Computed band gaps across crystals of space group R3m

Collected here are the band gaps of 13 crystals of space group R3m, as obtained from AM05 calculations in Elk 10.4.9. Before these calculations, all structures were relaxed with PBE. The mean atomic mass in the table is not a result of the calculations but follows from the formula.

| crystal | band gap (eV) | mean atomic mass (u) |
|---|---|---|
| Al2AsP | 1.365 | 39.96 |
| InAlN2 | 0.792 | 42.45 |
| BaTiO3 | 2.573 | 46.64 |
| AlBSbAs | 0.738 | 58.62 |
| CsGeCl3 | 2.035 | 62.38 |
| Al2SbAs | 0.398 | 62.66 |
| AlGaSbAs | 0.244 | 73.35 |
| MgPbSeS | 1.795 | 85.63 |
| InAlSb2 | 0.158 | 96.33 |
| In2SbAs | 0.000 | 106.58 |
| Zr2NiPtSn2 | 0.669 | 112.27 |
| ZnHgTeSe | 0.000 | 118.14 |
| AgInTe2 | 0.000 | 119.47 |

In most cases, a crystal with a larger band gap has a lower mean atomic mass. Against this trend, CsGeCl3 has a larger band gap than InAlN2 (2.035 eV and 0.792 eV), but a mean atomic mass that is higher, 62.38 u as opposed to 42.45 u. Averaged over the 4 crystals that contain indium, the band gap is 0.238 eV. For the remaining crystals the mean is 1.091 eV.

Whether all of these crystals can actually be made is not shown by calculations of this kind, and some of them exist only on paper.